### Table of ionisation energy, electron affinity and minimum direct gap: films that contain zinc

For this table we calculated the ionisation energy, electron affinity and minimum direct gap of 7 films that contain zinc, using HSE06+D3(BJ) as implemented in VASP. Before these calculations, the crystal structures had been relaxed with r2SCAN.

| crystal | crystal structure | film | ionisation energy (eV) | electron affinity (eV) | minimum direct gap (eV) |
|---|---|---|---|---|---|
| ZnPbO2(010) | P2_1/m | 5.5 Å | 5.8 | 2.173 | 3.799 |
| ZnHgTeSe(11-20) | P3m1 | 6.5 Å | 6.0 | 3.897 | 2.142 |
| ZnHgTeS(11-20) | P3m1 | 6.5 Å | 6.2 | 3.865 | 2.291 |
| MgZnO2(10-10) | R-3m | 3.5 Å | 6.4 | 3.472 | 2.933 |
| ZnSe(11-20) | wurtzite | 8.1 Å | 6.5 | 3.261 | 3.229 |
| ZnCdO2(11-20) | P3m1 | 10.1 Å | 6.6 | 4.580 | 2.019 |
| InGaZnO4(11-20) | R3m | 8.3 Å | 7.1 | 4.158 | 3.140 |

The minimum direct gap spans from 2.019 eV for ZnCdO2(11-20) up to 3.799 eV for ZnPbO2(010). The minimum direct gap mostly runs against the electron affinity: when the electron affinity is larger, the minimum direct gap is usually smaller. One exception is InGaZnO4(11-20). Its electron affinity is larger than that of ZnHgTeS(11-20) (4.158 eV against 3.865 eV), yet its minimum direct gap is larger (3.140 eV against 2.291 eV).